The table lists the minimum direct gap, ionisation energy and electron affinity of 14 sheets that contain sulfur, calculated with HSE03 in VASP 6.6.1. Before these calculations, each structure was relaxed with PBE+D3(BJ).

```
crystal                            form  minimum direct gap (eV)  ionisation energy (eV)  electron affinity (eV)
MoS2             turned 180°, S over Mo                     2.17                     5.7                   4.108
TiS2                       single layer                     0.96                     6.0                   5.551
WS2                        single layer                     2.26                     6.0                   3.706
PtS2                           2 layers                     1.73                     6.0                   4.667
HfSeS                          2 layers                     2.16                     6.1                   4.964
GeSnSe2S2                      3 layers                     0.84                     6.1                   5.450
Sb2S3                          2 layers                     1.50                     6.2                   4.708
Bi2S3                          2 layers                     1.15                     6.4                   5.237
InS        turned 180°, S over a hollow                     2.07                     6.4                   4.405
Al2SeS                     single layer                     3.31                     6.5                   3.819
Hf2TiS6                        2 layers                     1.17                     6.5                   5.420
GaS                        single layer                     3.49                     6.7                   3.590
ZrSnS4                         4 layers                     1.48                     6.9                   6.295
SnS2                           3 layers                     2.36                     7.1                   5.034
```

- The electron affinity is largest for ZrSnS4 (6.295 eV) and smallest for GaS (3.590 eV).
- Electron affinity and minimum direct gap mostly move in opposite directions here.
- One exception: SnS2 has a larger electron affinity than InS (5.034 eV against 4.405 eV), while its minimum direct gap is larger (2.36 eV against 2.07 eV).
- Likewise, HfSeS has a larger electron affinity than PtS2 (4.964 eV against 4.667 eV), while its minimum direct gap is larger: 2.16 eV against 1.73 eV.
- Averaged over the 3 crystals that contain tin, the electron affinity is 5.593 eV. The remaining crystals average 4.561 eV.